## Summary of calculated maximum shift of a host atom and outward shift of the neighbours in point defects in crystals that contain osmium

Below are 11 point defects in crystals that contain osmium with their maximum shift of a host atom and outward shift of the neighbours, each calculated with PET-MAD-S 1.6 using UPET 0.3.1.

\begin{tabular}{lrrrr}
\hline
crystal & crystal structure & defect & max. shift of a host atom (Å) & mean outward shift of neighbours (Å) \\
\hline
Li2IrOsO6 & R-3 & Ir vacancy, cell of 39 atoms & 1.3 & 0.16 \\
Cd3Os4Si3 & C2/m & Si vacancy (next to 2 Cd, 5 Os and 5 Si), cell of 29 atoms & 0.3 & -0.06 \\
OsAs2 & Pnnm & As vacancy, cell of 23 atoms & 0.2 & 0.13 \\
ThOsSi3 & I4mm & Os vacancy, cell of 24 atoms & 0.2 & -0.15 \\
TiOsP & P-62m & Os vacancy, cell of 26 atoms & 0.2 & -0.03 \\
LaOs4As12 & Im-3 & Os vacancy, cell of 33 atoms & 0.1 & 0.02 \\
OsB2 & Pmmn & Os vacancy, cell of 23 atoms & 0.1 & -0.06 \\
TiOs & CsCl type & Os vacancy, cell of 31 atoms & 0.1 & -0.05 \\
Os & hcp & Os vacancy, cell of 35 atoms & 0.0 & -0.01 \\
OsMo3 & Pm-3n & Os-on-Mo antisite, cell of 32 atoms & 0.0 & -0.01 \\
Al4RuOs & C2/m & Ru-on-Os antisite, cell of 36 atoms & 0.0 & 0.00 \\
\hline
\end{tabular}

Sorting the crystals by maximum shift of a host atom does not put them in any recognizable order of outward shift of the neighbours. Of all the crystals listed, the Ir vacancy in Li2IrOsO6 has the largest outward shift of the neighbours (0.16 Å) and the Os vacancy in ThOsSi3 the smallest (-0.15 Å).